Band gap, mean nearest-neighbour distance and formation energy across crystals that contain gallium

Below are LDA values of band gap, mean nearest-neighbour distance and formation energy for 9 crystals that contain gallium, obtained with CP2K 2026.2. Band gaps from LDA are usually smaller than measured ones.

```
crystal     structure  band gap (eV)  mean nearest-neighbour distance (Å)  formation energy (eV/atom)
GaSbN2           P3m1           0.00                               2.0160                        0.04
GaIn4N5          Imm2           0.00                               2.0646                       -0.29
YGa5N6          P-3m1           0.38                               2.1437                       -0.57
AgGaS2           Amm2           0.00                               2.3145                       -0.48
GaSBr            Pmmn           1.31                               2.4288                       -0.89
Ga4P3            R-3m           0.00                               2.4694                       -0.10
Ga2InSbAs2       Imm2           0.00                               2.4990                       -0.20
GaIn2Sb3         Imm2           0.00                               2.6844                       -0.12
GaSbTe2S          R3m           0.00                               2.7807                       -0.23
```

- Extremes of formation energy: GaSbN2 at 0.04 eV/atom and GaSBr at -0.89 eV/atom.
- A larger band gap tends to go with a lower formation energy.
- The 4 crystals that contain antimony have a mean formation energy of -0.13 eV/atom, against -0.47 eV/atom for the rest.